**Table of density of states near the Fermi level, maximum atomic spin moment and degree of spin polarisation near the Fermi level for crystals of three elements**

For 8 crystals of three elements, we calculated the density of states near the Fermi level, maximum atomic spin moment and degree of spin polarisation near the Fermi level with LDA, running Quantum ESPRESSO 7.5. Here is what came out. For the geometry, we relied on structures relaxed earlier with PBE+D3(BJ). The mean atomic mass needs no calculation, since the formula fixes it.

```
crystal,DOS within 0.2 eV of the Fermi level (states/eV per atom),max. spin moment of an atom (μB),mean atomic mass (u),degree of spin polarisation (%)
CrNiO4 (C2/m),0.55,1.50,29.11,63.0
ZrVO4 (P-3m1),0.46,0.90,34.36,99.9
TiPS3 (R-3),0.55,0.30,35.00,10.3
VSbS4 (P3m1),0.53,0.95,50.16,35.3
V2TeSe3 (P3m1),0.85,0.22,77.73,0.2
VWSe4 (P-6m2),0.37,0.64,91.78,20.6
TiVI6 (P-31m),0.75,1.98,107.53,65.9
TaVTe4 (P2/m),0.69,0.83,123.72,6.6
```

Where the maximum atomic spin moment is larger, the degree of spin polarisation near the Fermi level is usually higher too. A case that breaks the pattern is CrNiO4 next to ZrVO4. Its maximum atomic spin moment is larger, 1.50 μB compared with 0.90 μB, and still its degree of spin polarisation near the Fermi level is lower, 63.0 % compared with 99.9 %. None of the other crystals reaches the maximum atomic spin moment of TiVI6, which is 1.98 μB, and none goes below that of V2TeSe3, which is 0.22 μB.